## A comparison of surface energy, work function and density of states near the Fermi level across films with (11-20) faces

This table collects calculated surface energy, work function and density of states near the Fermi level for 9 films with (11-20) faces. The calculations were carried out in GPAW with PBEsol.

```
crystal           crystal structure    film  surface energy (J/m²)  work function (eV)  DOS within 0.2 eV of the Fermi level (states/eV per atom)
Ti2NO(11-20)                   R-3m   7.5 Å                  2.590               3.164                                                      0.699
InNi2AuBi(11-20)               P3m1   4.4 Å                  1.053               4.521                                                      0.681
Si3C(11-20)                     R3m   8.5 Å                  1.030               4.688                                                      0.288
CoCu(11-20)                 WC type   3.7 Å                  2.328               4.627                                                      1.055
ZrMoN2(11-20)                 P-6m2   5.9 Å                  2.371               3.756                                                      0.680
Ti(11-20)                    P6/mmm   4.5 Å                  2.128               3.992                                                      2.243
ZnCuTe2(11-20)                 P3m1   8.3 Å                  0.400               5.244                                                      0.466
ZrHf(11-20)                 WC type  11.1 Å                  1.946               3.157                                                      1.002
Ti2AlN(11-20)              P6_3/mmc   5.9 Å                  2.465               3.355                                                      0.671
```

The data suggest that the surface energy tends to decrease as the work function increases, even if not every crystal follows this. ZrMoN2(11-20) and ZrHf(11-20) are a case where the tendency fails, since ZrMoN2(11-20) has the larger work function (3.756 eV compared with 3.157 eV) but a surface energy that is higher (2.371 J/m² compared with 1.946 J/m²). The mean work function is 3.425 eV for the 3 crystals that contain nitrogen and 4.372 eV for all the others.